Calculated gap between filled and empty levels and maximum atomic spin moment of point defects in crystals that contain yttrium

For 14 point defects in crystals that contain yttrium, the gap between filled and empty levels and maximum atomic spin moment were calculated in VASP at the HSE06 level and are listed below. The crystal structures had been relaxed with r2SCAN before these calculations.

| crystal | crystal structure | defect | gap between filled and empty levels (eV) | max. spin moment of an atom (μB) |
|---|---|---|---|---|
| YHSe | P-6m2 | Sb-doped, cell of 24 atoms | 0.0 | 0.29 |
| Y2ZnNiO6 | R-3 | Al-doped, cell of 40 atoms | 0.0 | 0.51 |
| YN | rock salt | Si-doped, cell of 54 atoms | 0.0 | 0.22 |
| Y2Sc2InN5 | R3m | Si-doped, cell of 30 atoms | 0.0 | 0.22 |
| YScAlInN4 | P2/m | Sc vacancy, cell of 31 atoms | 0.0 | 0.35 |
| YGa2InN4 | I-4 | Ca-doped, cell of 32 atoms | 0.0 | 0.18 |
| LaYNb2O8 | C2 | 25% Zr | 0.3 | 0.34 |
| YClO | P4/nmm | Y vacancy, cell of 23 atoms | 0.6 | 0.57 |
| KYS2 | R-3m | P-doped, cell of 52 atoms | 1.1 | 0.31 |
| Y2O3 | P-3m1 | 5.56% As | 1.3 | 0.33 |
| BaY2O4 | spinel | Ba vacancy, cell of 27 atoms | 1.4 | 0.43 |
| LaYO3 | P3m1 | Y vacancy, cell of 29 atoms | 1.5 | 0.67 |
| Y3TaO7 | Cmcm | Mo-doped, cell of 44 atoms | 2.1 | 0.82 |
| YScO3 | R32 | N-doped, cell of 30 atoms | 2.5 | 0.55 |

- Maximum atomic spin moment ranges from 0.18 μB for Ca-doped YGa2InN4 up to 0.82 μB for Mo-doped Y3TaO7.
- Gap between filled and empty levels and maximum atomic spin moment tend to rise together here, with some exceptions.
- Against the tendency, P-doped KYS2 shows a larger gap between filled and empty levels than Al-doped Y2ZnNiO6 (1.1 eV vs. 0.0 eV), while its maximum atomic spin moment is smaller (0.31 μB vs. 0.51 μB).